### Results for crystals of three elements: calculated net spin moments per atom

The table below lists the net spin moments per atom of 11 crystals of three elements, calculated with r2SCAN in Quantum ESPRESSO 7.5. The calculations were performed on structures that had been relaxed with PBE+D3(BJ) beforehand. The mean atomic mass requires no calculation of the kind reported here, since it is fixed by the chemical formula.

| crystal | structure | mean atomic mass (u) | net moment per atom (μB) |
|---|---|---|---|
| NbMnS4 | P-6m2 | 46.01 | 0.573 |
| NbFeS4 | P-6m2 | 46.17 | 0.452 |
| NiPS3 | C2/m | 37.17 | 0.400 |
| VWS4 | P-3m1 | 60.50 | 0.160 |
| VMoS4 | P-6m2 | 45.86 | 0.160 |
| VWS4 | P-6m2 | 60.50 | 0.158 |
| TiIrBr6 | C2 | 89.94 | 0.125 |
| TiIrBr6 | C2/c | 89.94 | 0.125 |
| TiNbI8 | C2 | 115.60 | 0.100 |
| NbReS4 | P-6m2 | 67.89 | 0.095 |
| TaReS4 | P-6m2 | 82.57 | 0.001 |

Crystals with a higher mean atomic mass tend to have a smaller net spin moment per atom, although the trend is not without exceptions. An exception is TiIrBr6 (C2). Its mean atomic mass (89.94 u) is higher than that of NbReS4 (67.89 u), yet its net spin moment per atom, 0.125 μB, is larger than the 0.095 μB of NbReS4.

Of all entries, NbMnS4 has the largest net spin moment per atom and TaReS4 the smallest net spin moment per atom, at 0.573 μB and 0.001 μB respectively. A comparison of NbMnS4 and VMoS4 shows that a nearly equal mean atomic mass (46.01 u, 45.86 u) can go with a clearly different net spin moment per atom (0.573 μB, 0.160 μB).